### Table of computed density of states near the Fermi level and work function for films with (110) faces

Listed below are 14 films with (110) faces together with their density of states near the Fermi level and work function. These quantities were computed with PBEsol, and the calculations were run in GPAW.

| crystal | crystal structure | film | DOS within 0.2 eV of the Fermi level (states/eV per atom) | work function (eV) |
|---|---|---|---|---|
| Cs(110) | fcc | 16.1 Å | 1.2 | 1.995 |
| Hf6C5(110) | C2/m | 14.0 Å | 0.4 | 2.920 |
| Li(110) | fcc | 6.1 Å | 0.6 | 3.048 |
| Ca2MgHg(110) | – | 10 Å, Mg at the surface | 0.8 | 3.292 |
| LaYMg2Ag4(110) | – | 10 Å, Y at the surface | 0.8 | 3.313 |
| Ti(110) | fcc | 7.2 Å | 1.6 | 3.370 |
| ZrHfC2(110) | P4/mmm | 11.6 Å | 0.2 | 4.205 |
| TiZnFe2Sb2(110) | – | 8 Å, Zn at the surface | 0.9 | 4.252 |
| CoAuSb4(110) | P2/m | 6.3 Å | 0.5 | 4.530 |
| Al2Cu(110) | antifluorite | 10.1 Å | 0.3 | 4.578 |
| CrCo2Si(110) | Heusler | 7.9 Å | 1.0 | 4.855 |
| FeCoSi4(110) | – | 8 Å, Co at the surface | 0.8 | 4.900 |
| W(110) | bcc | 17.9 Å | 0.6 | 4.926 |
| ZnCuO2(110) | Pmma | 5.9 Å | 0.7 | 4.979 |

The density of states near the Fermi level ranges from 0.2 states/eV per atom for ZrHfC2(110) to 1.6 states/eV per atom for Ti(110). The work function does not follow the density of states near the Fermi level in any recognizable way across the crystals listed.